Values of elastic constant C13 and product of resistivity and mean free path for crystals of two elements

Each row holds one of 10 crystals of two elements. The columns give elastic constant C13 and product of resistivity and mean free path. The values come from calculations with r2SCAN in the unnamed plane-wave code.

| crystal | structure | C13 (GPa) | resistivity × mean free path (×10⁻¹⁶ Ω m²) |
|---|---|---|---|
| CuIr | P4/mmm | 218 | 4.412 |
| TaNb | P4/nmm | 150 | 4.551 |
| AuPt | P4/mmm | 181 | 8.101 |
| Ta2Mo3 | R-3m | 196 | 9.791 |
| Nb2B | CdI2 type | 97 | 9.807 |
| ZnPt | P4/mmm | 167 | 10.810 |
| InPd3 | I4/mmm | 147 | 11.440 |
| NbN | NiAs type | 164 | 25.132 |
| Nb2C | CdI2 type | 124 | 25.579 |
| SrSi2 | R-3m | 22 | 62.278 |

The elastic constant C13 is highest for CuIr (218 GPa). It is lowest for SrSi2 (22 GPa). The product of resistivity and mean free path and the elastic constant C13 tend to move in opposite directions in this table. The tendency fails for NbN and Nb2B. The product of resistivity and mean free path is 25.132 ×10⁻¹⁶ Ω m² for NbN and 9.807 ×10⁻¹⁶ Ω m² for Nb2B. The elastic constant C13 is 164 GPa for NbN and 97 GPa for Nb2B, so that of NbN is higher. The crystals Ta2Mo3 and Nb2B have nearly the same product of resistivity and mean free path, 9.791 ×10⁻¹⁶ Ω m² and 9.807 ×10⁻¹⁶ Ω m². Their elastic constant C13 differs clearly, with 196 GPa for Ta2Mo3 and 97 GPa for Nb2B.